### Films that contain tellurium: surface energy and mean nearest-neighbour distance

The surface energy and mean nearest-neighbour distance given here for 8 films that contain tellurium are calculated values (MACE-MPA-0, MACE 0.3.16).

```
crystal            crystal structure    film  surface energy (J/m²)  mean nearest-neighbour distance (Å)
HgTe(10-10)                 wurtzite  15.9 Å                  0.084                                2.841
HfWTe8(100)                     P422  13.0 Å                  0.093                                2.857
Cd2Hg3Te3Se2(010)                 Cm   6.9 Å                  0.145                                2.712
Sb2Te3(100)                     Immm   4.3 Å                  0.150                                2.803
MgZnCd2Te4(010)                   Cm   4.6 Å                  0.170                                2.698
MgZnCdTe3(11-20)                P3m1   6.8 Å                  0.220                                2.720
ZnSnTeC(11-20)                   R3m   7.6 Å                  0.283                                2.203
FeTe2(010)                      Pnnm   9.4 Å                  0.540                                2.489
```

The highest surface energy in the table is found for FeTe2(010), with 0.540 J/m². The lowest surface energy is that of HgTe(10-10), with 0.084 J/m². A higher surface energy is mostly accompanied by a smaller mean nearest-neighbour distance in this table. An exception is HfWTe8(100): its surface energy is higher than that of HgTe(10-10) (0.093 J/m² against 0.084 J/m²), yet its mean nearest-neighbour distance is larger (2.857 Å against 2.841 Å).